In this example we consider 6 single layers. For each of them the electron affinity, band gap and ionisation energy were calculated at the LAK level using VASP, and the results are collected in the following table. All structures had been relaxed beforehand, using PBEsol.

| crystal | electron affinity (eV) | band gap (eV) | ionisation energy (eV) |
|---|---|---|---|
| BiBr3 | 3.90 | 3.63 | 7.53 |
| Sc2SeS2 | 5.00 | 1.90 | 6.90 |
| AgBiCl4 | 4.36 | 2.15 | 6.50 |
| ZrTiSn2Se8 | 5.33 | 0.85 | 6.18 |
| CuTe2Br | 4.00 | 1.16 | 5.16 |
| WTe2 | 3.24 | 1.39 | 4.63 |

Broadly speaking, the band gap increases with the ionisation energy in this set, so that a higher ionisation energy generally means a larger band gap. Not every crystal fits this picture. For ZrTiSn2Se8 the ionisation energy is 6.18 eV, which is higher than the 4.63 eV of WTe2, but for WTe2 the band gap is 1.39 eV, and that of ZrTiSn2Se8, 0.85 eV, is smaller. Of the crystals in the table, BiBr3 has the largest band gap, 3.63 eV, and ZrTiSn2Se8 has the smallest, 0.85 eV.